## Point defects in crystals that contain titanium: gap between filled and empty levels and outward shift of the neighbours

The table below gives the calculated gap between filled and empty levels and outward shift of the neighbours of 13 point defects in crystals that contain titanium, obtained with PBEsol in VASP.

| crystal | crystal structure | defect | gap between filled and empty levels (eV) | mean outward shift of neighbours (Å) |
|---|---|---|---|---|
| ZrTi3O8 | Pm | Ti vacancy (site 1 of 3), cell of 23 atoms | 0.493 | -0.156 |
| Ti2SnPb3O9 | P4mm | Sn-on-Pb antisite (8-fold site), cell of 30 atoms | 0.960 | -0.020 |
| HfTiSO | P3m1 | O vacancy, cell of 35 atoms | 0.000 | 0.025 |
| Hf3TiO8 | I-42m | Ti-on-Hf antisite (8-fold site), cell of 24 atoms | 2.390 | -0.050 |
| ZrHfTi2O8 | Pm | O vacancy (site 4 of 8), cell of 23 atoms | 0.036 | 0.040 |
| Li2TiO3 | Immm | Ti-on-Li antisite, cell of 30 atoms | 0.000 | -0.069 |
| PbTiO3 | P4mm | O vacancy (next to 1 Ti), cell of 29 atoms | 0.105 | 0.389 |
| TiSi4C5 | R3m | Ti-on-Si antisite (site 2 of 4), cell of 40 atoms | 1.131 | 0.093 |
| Ba2HfTiO6 | Fm-3m | Ti-on-Hf antisite, cell of 40 atoms | 2.323 | -0.060 |
| TiSeS | – | Ti vacancy, sheet, cell of 35 atoms | 0.000 | 0.094 |
| Li2TiSiO5 | P4/nmm | Li-on-Ti antisite, cell of 36 atoms | 0.000 | 0.262 |
| MgTi2CdO6 | R3 | Ti-on-Mg antisite, cell of 40 atoms | 0.000 | -0.072 |
| Li8TiO6 | P6_3cm | O vacancy (next to 6 Li and 1 Ti), cell of 29 atoms | 1.638 | 0.112 |

Across these crystals, the outward shift of the neighbours shows no clear trend with the gap between filled and empty levels.